## Elastic constant C44, longitudinal speed of sound and transverse speed of sound for a set of crystals that contain magnesium

The following table contains the elastic constant C44, longitudinal speed of sound and transverse speed of sound of 16 crystals that contain magnesium. All values are calculated, using PET-MAD-S 1.6 in UPET.

| crystal | C44 (GPa) | longitudinal speed of sound (km/s) | transverse speed of sound (km/s) |
|---|---|---|---|
| La2MgTlAg4 (P4/mmm) | 6.5 | 2.824 | 0.890 |
| Lu2Mg (R32) | 15.2 | 2.769 | 1.242 |
| MgHg7Se2S6 (P3m1) | 11.5 | 3.183 | 1.401 |
| Mg2Hg2TeSe3 (P3m1) | 10.6 | 3.300 | 1.540 |
| Mg2Cd2Te3Se (R3m) | 11.4 | 3.464 | 1.677 |
| MgCuSe2 (P-6m2) | 14.5 | 4.144 | 1.771 |
| MgZnSnSe4 (I-4) | 27.4 | 3.481 | 1.966 |
| MgZn2BeTe4 (P3m1) | 16.9 | 3.852 | 2.095 |
| MgCu2GeSe4 (I-42m) | 32.2 | 4.242 | 2.121 |
| Mg3Sn (P6_3/mmc) | 13.2 | 4.412 | 2.170 |
| MgZr2Ti (P4/mmm) | 44.2 | 4.552 | 2.266 |
| MgCuP (P4/nmm) | 62.5 | 5.967 | 3.291 |
| Mg3GaN (Pm-3m) | 65.7 | 6.426 | 3.825 |
| LiMgAlF6 (P312) | 69.0 | 7.247 | 4.267 |
| Mg4Sb2O9 (P-3c1) | 89.3 | 7.465 | 4.321 |
| CaMgHN (I-4m2) | 61.7 | 7.629 | 4.681 |

The highest elastic constant C44 in the table belongs to Mg4Sb2O9, at 89.3 GPa. The lowest belongs to La2MgTlAg4, at 6.5 GPa. On the whole, the transverse speed of sound is higher where the elastic constant C44 is higher, though the tendency is not strict. Comparing Lu2Mg with Mg2Cd2Te3Se gives a counterexample. The elastic constant C44 is higher for Lu2Mg (15.2 GPa against 11.4 GPa), while the transverse speed of sound is lower (1.242 km/s against 1.677 km/s). For the 3 entries that contain tellurium, the elastic constant C44 averages 13.0 GPa. The remaining entries average 39.5 GPa.